This page gives calculated shear modulus, formation energy and elastic constant C11 for 11 crystals that contain gallium. The calculations were done in SevenNet at the SevenNet-0 level.

| crystal | shear modulus (GPa) | formation energy (eV/atom) | C11 (GPa) |
|---|---|---|---|
| V3Ga3N8 (P-6) | 22.66 | -0.4572 | 140 |
| YGaN2 (R-3m) | 31.83 | -0.8239 | 250 |
| YGa2InN4 (P-42m) | 47.14 | -0.5011 | 162 |
| GaBP2 (P3m1) | 41.91 | -0.1868 | 148 |
| Al3GaSb2As2 (P3m1) | 21.04 | -0.2888 | 76 |
| GaIn2Cu3Se6 (P-4m2) | 16.20 | -0.4566 | 81 |
| GaIn2Sb3 (P3m1) | 12.70 | -0.1154 | 54 |
| Al2Ga4SbN5 (P3m1) | 33.21 | -0.6255 | 211 |
| GaInBAs3 (P3m1) | 21.88 | 0.0462 | 88 |
| GaCuO2 (P3m1) | 18.15 | -1.0769 | 146 |
| Ga2In3P5 (R3m) | 26.59 | -0.2690 | 97 |

On the whole, the elastic constant C11 and the formation energy move in opposite directions: a higher elastic constant C11 tends to come with a lower formation energy. The trend breaks for GaBP2 and GaIn2Cu3Se6. GaBP2 has an elastic constant C11 of 148 GPa and GaIn2Cu3Se6 one of 81 GPa, yet the formation energy is -0.1868 eV/atom for GaBP2 and -0.4566 eV/atom for GaIn2Cu3Se6, so higher for GaBP2. Crystals that contain indium (5 of them) have a mean formation energy of -0.2592 eV/atom, compared with -0.5765 eV/atom for the others. For GaBP2 and GaCuO2 the elastic constant C11 is nearly the same (148 GPa vs. 146 GPa), but the formation energy differs noticeably (-0.1868 eV/atom vs. -1.0769 eV/atom). The highest formation energy in the table belongs to GaInBAs3 (0.0462 eV/atom), the lowest formation energy to GaCuO2 (-1.0769 eV/atom).